A table of mean nearest-neighbour distance and density for crystals that contain phosphorus

Here we look at 9 crystals that contain phosphorus. Their mean nearest-neighbour distance and density, given in the table, come from calculations with PET-OMat-S carried out in UPET. The mean atomic mass is simply obtained from the formula of each crystal, not from the calculations.

<table>
<tr><th>crystal</th><th>mean nearest-neighbour distance (Å)</th><th>mean atomic mass (u)</th><th>density (g/cm³)</th></tr>
<tr><td>Hf3CoNi2P3 (Amm2)</td><td>2.4167</td><td>89</td><td>10.645</td></tr>
<tr><td>Au4SiPbP4 (Amm2)</td><td>2.3696</td><td>115</td><td>9.179</td></tr>
<tr><td>GdPd2P2 (I4/mmm)</td><td>2.4980</td><td>86</td><td>8.535</td></tr>
<tr><td>Fe3P (I-4)</td><td>2.2580</td><td>50</td><td>7.396</td></tr>
<tr><td>MoP (WC type)</td><td>2.4590</td><td>63</td><td>7.271</td></tr>
<tr><td>AlB3Sb2P2 (Pm)</td><td>2.0571</td><td>46</td><td>4.448</td></tr>
<tr><td>AlGa2InAsP3 (Imm2)</td><td>2.4226</td><td>56</td><td>4.070</td></tr>
<tr><td>BP (rock salt)</td><td>2.1330</td><td>21</td><td>3.575</td></tr>
<tr><td>Al2GaInP4 (Cm)</td><td>2.3967</td><td>45</td><td>3.397</td></tr>
</table>

Of all the crystals in the table, Hf3CoNi2P3 has the highest density, 10.645 g/cm³, and Al2GaInP4 the lowest, 3.397 g/cm³. Broadly speaking, the crystals with a higher density are also those with a higher mean atomic mass, though the link is a tendency rather than a rule. A case that runs against it is Hf3CoNi2P3, whose density of 10.645 g/cm³ exceeds the 9.179 g/cm³ of Au4SiPbP4, while its mean atomic mass of 89 u is lower than the value for Au4SiPbP4, 115 u. Comparing the volumes per atom settles the question. For Au4SiPbP4 it is 20.752 Å³, for Hf3CoNi2P3 it is 13.947 Å³. Density is the mean atomic mass divided by this volume, so although the atoms of Au4SiPbP4 are heavier, the greater room they occupy makes Au4SiPbP4 the less dense of the two. The 3 crystals that contain aluminium have a mean density of 3.972 g/cm³, while the others average 7.767 g/cm³.